**Comparing density, mean nearest-neighbour distance and effective electron mass among crystals that contain phosphorus**

For 7 crystals that contain phosphorus, we collect here the density, mean nearest-neighbour distance and effective electron mass as calculated with LAK using VASP 6.6.1.

| crystal | structure | density (g/cm³) | mean nearest-neighbour distance (Å) | electron mass (mₑ) |
|---|---|---|---|---|
| GaIn2BP4 | Pm | 4.3 | 2.247 | 0.226 |
| BiPSe4 | Cmcm | 4.7 | 2.299 | 0.772 |
| BiPO4 | Cmcm | 6.2 | 1.684 | 0.569 |
| In4As3P | Cm | 5.1 | 2.644 | 0.038 |
| VPO5 | C2/c | 3.4 | 1.609 | 1.052 |
| Li5PS4Cl2 | Amm2 | 2.0 | 2.222 | 1.162 |
| BiPS4 | Cmcm | 3.7 | 2.135 | 0.694 |

At one end of the range sits Li5PS4Cl2, with an effective electron mass of 1.162 mₑ. At the other end is In4As3P, with 0.038 mₑ. The density and the effective electron mass tend to run counter to each other, with a higher density generally accompanied by a smaller effective electron mass. BiPSe4 does not fit this tendency: its density is higher than that of GaIn2BP4 (4.7 g/cm³ against 4.3 g/cm³), yet its effective electron mass is larger (0.772 mₑ against 0.226 mₑ).